Calculated values of mean nearest-neighbour distance and Young's modulus are given for 8 crystals that contain indium. All calculations were carried out in UPET at the PET-OMAD-S level.

| crystal | mean nearest-neighbour distance (Å) | Young's modulus (GPa) |
|---|---|---|
| Ca4In4SbAs3 (R3m) | 2.860 | 73.4 |
| Y4InPd4Bi (P4/m) | 2.844 | 86.9 |
| InAuPdSb (P3m1) | 2.740 | 69.1 |
| AlInAg2Te4 (I-4) | 2.688 | 42.9 |
| AlGaIn2Sb3As (Pm) | 2.632 | 59.4 |
| AlIn5P6 (P31m) | 2.469 | 80.8 |
| InCuSe2 (P3m1) | 2.451 | 50.1 |
| ScGa2In3N6 (Cm) | 2.019 | 151.8 |

Of all entries, Ca4In4SbAs3 has the largest mean nearest-neighbour distance, at 2.860 Å, and ScGa2In3N6 the smallest, at 2.019 Å. In this table, the Young's modulus does not follow the mean nearest-neighbour distance in any clear way. The ability to make all of these crystals is not demonstrated by the calculations. Some exist only on paper.